Table of calculated density of states near the Fermi level, elastic constant C44, band gap and formation energy: crystals that contain strontium

The table lists the density of states near the Fermi level, elastic constant C44, band gap and formation energy of 18 crystals that contain strontium, calculated with PBEsol in GPAW 26.7.0.

| crystal | structure | DOS within 0.2 eV of the Fermi level (states/eV per atom) | C44 (GPa) | band gap (eV) | formation energy (eV/atom) |
|---|---|---|---|---|---|
| SrLi2Ga2 | I4/mmm | 0.32 | 13 | 0.00 | -0.28 |
| SrCuH3 | cubic perovskite | 0.05 | 56 | 0.00 | -0.38 |
| SrPbO3 | cubic perovskite | 0.23 | 49 | 0.00 | -1.68 |
| Sr2AgPtAs2 | P-6m2 | 0.34 | 29 | 0.00 | -0.88 |
| SrCo2 | cubic Laves | 1.50 | 21 | 0.00 | 0.40 |
| SrGa2 | P6/mmm | 0.47 | 28 | 0.00 | -0.50 |
| SrTl | CsCl type | 0.56 | 27 | 0.00 | -0.48 |
| SrPt2O6 | P-31m | 1.10 | 37 | 0.00 | -1.08 |
| SrCrO2 | P4/mmm | 0.73 | 68 | 0.00 | -2.14 |
| SrMgSi | P4/nmm | 0.10 | 33 | 0.00 | -0.43 |
| Ba2SrSi6 | P-3m1 | 0.31 | 52 | 0.00 | -0.41 |
| SrFeO3 | cubic perovskite | 0.22 | 107 | 0.00 | -2.07 |
| SrSi2 | CdI2 type | 0.23 | 47 | 0.00 | -0.41 |
| SrAl2 | P6/mmm | 0.54 | 39 | 0.00 | -0.20 |
| SrCuO2 | P4/mmm | 0.18 | 53 | 0.00 | -1.76 |
| BaSr3 | Fm-3m | 1.37 | 13 | 0.00 | 0.00 |
| SrPdGe3 | I4mm | 0.36 | 39 | 0.00 | -0.61 |
| SrNiO2 | P4/mmm | 0.70 | 65 | 0.00 | -1.81 |

Crystals with a higher formation energy mostly have a lower elastic constant C44. Counter to this tendency, the elastic constant C44 of SrCuH3 (56 GPa) is higher than that of Sr2AgPtAs2 (29 GPa), even though the formation energy of SrCuH3 is higher (-0.38 eV/atom vs -0.88 eV/atom). The comparison of SrAl2 with SrTl gives another counterexample. Although SrAl2 has the higher formation energy of the two (-0.20 eV/atom against -0.48 eV/atom), its elastic constant C44 is higher than that of SrTl, at 39 GPa against 27 GPa. Averaged over the 6 crystals that contain oxygen, the elastic constant C44 is 63 GPa, compared with 33 GPa for the rest.